Calculated lattice parameter a, elastic constant C11 and longitudinal speed of sound of crystals of space group P4/nmm

The following table summarises lattice parameter a, elastic constant C11 and longitudinal speed of sound for 10 crystals of space group P4/nmm. The values were computed in LAMMPS at the EAM level.

| crystal | a (Å) | C11 (GPa) | longitudinal speed of sound (km/s) |
|---|---|---|---|
| CoCu | 2.526 | 243 | 4.90 |
| Ti2NiCu | 3.059 | 126 | 5.11 |
| CoAg | 2.770 | 209 | 4.49 |
| Cu2Ag3 | 2.877 | 147 | 3.94 |
| NiPd | 2.670 | 241 | 4.65 |
| Ti2CoCu | 3.048 | 126 | 5.13 |
| TiTaCu | 3.203 | 120 | 3.99 |
| CoNiPt | 2.622 | 292 | 4.31 |
| TiCuW | 3.135 | 225 | 4.77 |
| CoNiPd4 | 2.706 | 272 | 4.84 |

Of the crystals listed, CoNiPt has the highest elastic constant C11, at 292 GPa, and TiTaCu the lowest, at 120 GPa. On the whole, the lattice parameter a is smaller where the elastic constant C11 is higher, although the tendency is not strict. One departure from this is found for TiCuW compared with Cu2Ag3. The elastic constant C11 is higher for TiCuW (225 GPa against 147 GPa), but the lattice parameter a is larger (3.135 Å against 2.877 Å).